For 6 copper-doped crystals that contain arsenic, change in volume per atom and distance to the site's neighbours were computed with MACE-MPA-0, using MACE 0.3.16, and are collected below.

| crystal | crystal structure | defect | change in volume (%) | mean distance to neighbours (Å) |
|---|---|---|---|---|
| CdAs2 | I4_122 | Cu-doped, cell of 24 atoms | -2.6 | 2.5341 |
| LiZnFe2As2 | P4mm | Cu-doped, cell of 24 atoms | -0.6 | 2.6934 |
| LaNiIrAs2 | P4/nmm | Cu-doped, cell of 30 atoms | 0.5 | 2.5439 |
| AlAs | zinc blende | Cu-doped, cell of 32 atoms | 0.5 | 2.3880 |
| SrCo2As2 | I4/mmm | Cu-doped, cell of 25 atoms | 0.6 | 2.4236 |
| Mn3Ni3AsP2 | P-6 | Cu-doped, cell of 27 atoms | 0.9 | 2.3394 |

Of all entries, Cu-doped LiZnFe2As2 comes out with the largest distance to the site's neighbours (2.6934 Å) and Cu-doped Mn3Ni3AsP2 with the smallest distance to the site's neighbours (2.3394 Å). Sorting by distance to the site's neighbours roughly reverses the order by change in volume per atom, with a larger distance to the site's neighbours usually meaning a smaller change in volume per atom. Not every pair follows the tendency. The distance to the site's neighbours of Cu-doped LiZnFe2As2 is larger than that of Cu-doped CdAs2 (2.6934 Å versus 2.5341 Å), while its change in volume per atom of -0.6 % is larger than the -2.6 % of Cu-doped CdAs2. Similar distance to the site's neighbours does not mean similar change in volume per atom here. Cu-doped CdAs2 (2.5341 Å) and Cu-doped LaNiIrAs2 (2.5439 Å) reach -2.6 % and 0.5 % respectively.